We calculate the shear modulus, Debye temperature and density of 14 crystals of space group P6/mmm with PBEsol, using VASP 6.6.1, and collect the results in the table below.

```
crystal   shear modulus (GPa)  elastic Debye temperature (K)  density (g/cm³)
YSc3B8                  187.4                           1007             4.14
In2Ni3Ag                 40.6                            285             8.67
BaGa2                    27.5                            243             5.47
ZrAl2                    71.3                            502             4.54
SrGa2Au3                 29.3                            199            11.23
SrGa2Pt3                 69.1                            298            12.44
HfAl3B8                 121.2                            756             5.44
YCo3B2                  132.0                            631             7.56
CdCu5                    47.1                            324             8.77
TiB2                    269.6                           1230             4.59
LaAl3Ag2                 54.6                            365             6.22
NaHg2                    13.3                            134            10.05
CaPt5                    84.5                            295            15.78
YHg2                     35.4                            203            11.74
```

CaPt5 has the highest density in the table, 15.78 g/cm³, and YSc3B8 has the lowest, 4.14 g/cm³. Sort the table by Debye temperature, and the density mostly decreases along it. The tendency breaks for CdCu5 and BaGa2. With 324 K against 243 K, the Debye temperature of CdCu5 is higher, yet its density (8.77 g/cm³) is higher than that of BaGa2 (5.47 g/cm³). Averaged over the 4 crystals that contain boron, the density comes to 5.43 g/cm³. The other crystals give a mean of 9.49 g/cm³.